## Table of fluorine interstitials in crystals that contain oxygen with gap between filled and empty levels and maximum atomic spin moment

Below are 7 fluorine interstitials in crystals that contain oxygen with their gap between filled and empty levels and maximum atomic spin moment. All values are calculated: r2SCAN, run in VASP. I relaxed all crystal structures with PBEsol before these calculations.

```
crystal     crystal structure                            defect  gap between filled and empty levels (eV)  max. spin moment of an atom (μB)
ZrHfTiGeO8                I-4  F interstitial, cell of 25 atoms                                      0.29                               0.2
TiO2                 P4_2/mnm  F interstitial, cell of 25 atoms                                      1.66                               0.4
MgZnSi2O6                  R3  F interstitial, cell of 41 atoms                                      2.29                               0.5
MgZnO2                 P4/mmm  F interstitial, cell of 33 atoms                                      1.23                               0.6
GeSnO4                   Cmmm  F interstitial, cell of 25 atoms                                      1.87                               0.6
SiO2                       P1  F interstitial, cell of 25 atoms                                      1.86                               0.7
NiO                      R-3m  F interstitial, cell of 29 atoms                                      0.68                               1.6
```

Sorting by gap between filled and empty levels gives no clear order in the maximum atomic spin moment. The gap between filled and empty levels ranges from 0.29 eV for the F interstitial in ZrHfTiGeO8 to 2.29 eV for the F interstitial in MgZnSi2O6.